For 10 crystals of space group Imm2, the band gaps listed here come from calculations with WC, carried out in FLEUR. The geometry of each crystal came from an earlier relaxation with PBE, a method other than the one used for the values here. The mean atomic mass does not come from the calculations at all but simply from the composition in the formula.

```
crystal,mean atomic mass (u),band gap (eV)
Al3As2P,44,1.354
In3As2P,88,0.000
MgZn2O3,34,1.340
SiSn,73,0.000
NaInCuS3,50,0.000
HfMoP2,84,0.000
Al2GaAs2P,51,1.389
MgZnCdO3,42,0.678
HfTaMoC3,82,0.000
ScAlInN3,38,1.842
```

- The mean atomic mass and the band gap tend to pull in opposite directions: where the mean atomic mass is higher, the band gap is usually smaller.
- Al2GaAs2P and MgZnCdO3 go against the tendency: Al2GaAs2P has the higher mean atomic mass of the two (51 u against 42 u), while its band gap is larger (1.389 eV against 0.678 eV).
- Taken as a group, the 3 crystals that contain aluminium reach an average band gap of 1.528 eV, whereas the rest average 0.288 eV.

Band gaps from WC generally fall below the measured gaps.